Listed below are 13 crystals of space group P-6m2 that contain carbon with their electron mean free path at 300 K and lattice parameter a, as calculated with PBEsol in the unnamed plane-wave code.

| crystal | electron mean free path at 300 K (nm) | a (Å) |
|---|---|---|
| Zr5C2N3 | 3 | 3.1610 |
| HfAlC2 | 3 | 3.7050 |
| TaWC2 | 5 | 2.9542 |
| TaNb4C2N3 | 6 | 2.9714 |
| Mo2GeC | 7 | 2.9789 |
| Nb5C2N3 | 7 | 2.9716 |
| Zr2CN | 8 | 3.2142 |
| HfTaAlC | 9 | 3.1367 |
| NbW2CN2 | 9 | 2.8960 |
| Ti4InGeC2 | 10 | 3.0844 |
| TiTaAlC | 11 | 3.0433 |
| NbMo2CN2 | 11 | 2.8939 |
| AlMoC2 | 15 | 3.4813 |

Although the lattice parameter a of Zr5C2N3 (3.1610 Å) was close to that of HfTaAlC (3.1367 Å), the electron mean free path at 300 K differed markedly between them, 3 nm against 9 nm. Between the lattice parameter a and the electron mean free path at 300 K, the table revealed no consistent tendency. Taken separately, the 3 crystals that contain molybdenum averaged 11 nm in electron mean free path at 300 K, while the others averaged 7 nm.